## Table of electron–phonon coupling constant, volume per atom and phonon-limited resistivity at 300 K for crystals of three elements

I used the unnamed code with PBEsol to calculate the electron–phonon coupling constant, volume per atom and phonon-limited resistivity at 300 K for 8 crystals of three elements. The table gives the values I obtained.

```
crystal,structure,electron–phonon coupling λ,volume per atom (Å³),resistivity from phonons at 300 K (μΩ cm)
Al2CoIr,Heusler,0.1,12.437,4.7
ZrHf3C4,Cmmm,0.2,12.348,14.8
Nb3VN4,Pmm2,0.2,9.952,19.1
LaRu2Ge2,I4/mmm,0.2,18.326,17.5
WMoC2,P-3m1,0.4,10.310,24.2
CuPtMo6,Pm-3,0.5,14.803,36.4
TiTa3C4,Pmmm,0.6,10.703,14.7
Zr4CN3,P4/mmm,0.6,12.032,14.6
```

The volume per atom ranges from 9.952 Å³ for Nb3VN4 to 18.326 Å³ for LaRu2Ge2. As far as this table shows, the electron–phonon coupling constant does not follow the volume per atom in any obvious way. If I only take the 4 crystals that contain carbon, the mean volume per atom is 11.348 Å³. The other crystals give a mean of 13.880 Å³.